### Table of transverse speed of sound, bulk modulus, heat capacity at 300 K and Young's modulus for crystals that contain magnesium

The table gives calculated values for 13 crystals that contain magnesium. It shows the transverse speed of sound, bulk modulus, heat capacity at 300 K and Young's modulus. We used PET-OMAD-S in UPET for all of them.

| crystal | structure | transverse speed of sound (km/s) | bulk modulus (GPa) | isobaric heat capacity at 300 K (J/(K·mol of atoms)) | Young's modulus (GPa) |
|---|---|---|---|---|---|
| KNa3Mg4Sb4 | I4mm | 2.001 | 25.5 | 25 | 34.76 |
| K4Mg4Sb3P | I4mm | 2.213 | 22.5 | 24 | 36.56 |
| Mg3ZnSe4 | Cm | 2.004 | 48.9 | 23 | 40.92 |
| Ca3MgGe2 | Pn-3m | 2.595 | 37.0 | 24 | 49.04 |
| Na2MgZnAs2 | P-4m2 | 2.404 | 36.3 | 25 | 53.96 |
| Mg4Ag3PdSb4 | P-43m | 1.800 | 66.5 | 25 | 56.20 |
| Mg4SiSn | P4/mmm | 3.163 | 46.3 | 24 | 72.18 |
| Mg2Ge | antifluorite | 3.358 | 48.6 | 24 | 85.27 |
| MgPtSb | half-Heusler | 1.945 | 95.2 | 24 | 92.81 |
| Mg2AuRh | P4/mmm | 1.946 | 108.4 | 24 | 94.81 |
| MgScAu2 | Heusler | 1.895 | 101.1 | 24 | 102.43 |
| MgZnO2 | Cm | 3.103 | 128.6 | 19 | 111.20 |
| CaMgO2 | R-3m | 4.897 | 129.1 | 21 | 207.48 |

CaMgO2 has the highest Young's modulus in the table, at 207.48 GPa. KNa3Mg4Sb4 has the lowest Young's modulus, at 34.76 GPa. In most cases, a higher Young's modulus goes with a higher bulk modulus. There may be exceptions. Na2MgZnAs2 does not fit the trend when compared with Mg3ZnSe4. It has the higher Young's modulus of the two (53.96 GPa and 40.92 GPa). However, its bulk modulus is lower (36.3 GPa and 48.9 GPa).